Calculations with PET-OMat-S, carried out in UPET, provided the density and volume per atom of the 12 crystals of space group Amm2 given in the table. Mean atomic masses were obtained from the chemical formulas rather than from the calculations.

```json
[
  {"crystal": "ZrHf2SiO8", "density (g/cm³)": 7.49, "volume per atom (Å³)": 11.2, "mean atomic mass (u)": 50},
  {"crystal": "Mn2Fe5Co", "density (g/cm³)": 8.21, "volume per atom (Å³)": 11.3, "mean atomic mass (u)": 56},
  {"crystal": "CeZr3O8", "density (g/cm³)": 6.21, "volume per atom (Å³)": 12.1, "mean atomic mass (u)": 45},
  {"crystal": "VWSi4", "density (g/cm³)": 7.15, "volume per atom (Å³)": 13.4, "mean atomic mass (u)": 58},
  {"crystal": "NaLiCl2O8", "density (g/cm³)": 2.31, "volume per atom (Å³)": 13.7, "mean atomic mass (u)": 19},
  {"crystal": "Al8SiCS2N4", "density (g/cm³)": 2.78, "volume per atom (Å³)": 14.1, "mean atomic mass (u)": 24},
  {"crystal": "Zr2VPd3Si3", "density (g/cm³)": 7.43, "volume per atom (Å³)": 15.8, "mean atomic mass (u)": 71},
  {"crystal": "Al11Ga", "density (g/cm³)": 3.06, "volume per atom (Å³)": 16.6, "mean atomic mass (u)": 31},
  {"crystal": "Li4SiPCN3", "density (g/cm³)": 1.40, "volume per atom (Å³)": 16.7, "mean atomic mass (u)": 14},
  {"crystal": "Mg14GaMo", "density (g/cm³)": 2.50, "volume per atom (Å³)": 21.0, "mean atomic mass (u)": 32},
  {"crystal": "Al4Sb3N", "density (g/cm³)": 4.21, "volume per atom (Å³)": 24.0, "mean atomic mass (u)": 61},
  {"crystal": "Ge3Sn4C", "density (g/cm³)": 5.56, "volume per atom (Å³)": 26.3, "mean atomic mass (u)": 88}
]
```

In general, a higher mean atomic mass is accompanied by a higher density. One deviation from the trend is found when Ge3Sn4C is compared with ZrHf2SiO8: with a higher mean atomic mass (88 u against 50 u), Ge3Sn4C nevertheless has a density that is lower (5.56 g/cm³ against 7.49 g/cm³). Ge3Sn4C is less dense than ZrHf2SiO8 even though its atoms are heavier on average. This follows from the volume per atom, which is 26.3 Å³ for Ge3Sn4C and 11.2 Å³ for ZrHf2SiO8. The density ranges from 1.40 g/cm³ for Li4SiPCN3 to 8.21 g/cm³ for Mn2Fe5Co. Averaged over the 3 crystals that contain zirconium, the density is 7.04 g/cm³. For the other crystals, the average is 4.13 g/cm³.